Calculated lattice parameters a (method optB88-vdW, code SIESTA 5.4.2) are tabulated for 16 crystals of space group P4mm that contain oxygen. The column for mean atomic mass is derived from the formula alone. These calculations do not show whether all of these crystals can be made. Some exist only on paper.

| crystal | a (Å) | mean atomic mass (u) |
|---|---|---|
| ZnSn3O4 | 3.93 | 61 |
| Ba2HfTiO6 | 5.78 | 60 |
| BaCaTi2O6 | 3.94 | 37 |
| ZnSnO2 | 3.93 | 54 |
| CdCuSn2O4 | 3.96 | 60 |
| CuSnO2 | 3.90 | 54 |
| LuScI2O2 | 3.81 | 84 |
| CaTi2SnO6 | 3.85 | 35 |
| ZnPbO2 | 4.05 | 76 |
| CdSn3O4 | 4.01 | 67 |
| MgSn3O4 | 3.94 | 56 |
| LuScCl2O2 | 3.69 | 54 |
| CdSnO2 | 4.10 | 66 |
| PbTiO3 | 3.93 | 61 |
| MgSnO2 | 3.93 | 44 |
| LuScBr2O2 | 3.70 | 69 |

There is no clear relation between lattice parameter a and mean atomic mass in this table. The lattice parameter a of LuScI2O2 (3.81 Å) is close to that of CaTi2SnO6 (3.85 Å). Their mean atomic masses, 84 u and 35 u, are not. Ba2HfTiO6 has the largest lattice parameter a in the table (5.78 Å), and LuScCl2O2 has the smallest lattice parameter a (3.69 Å).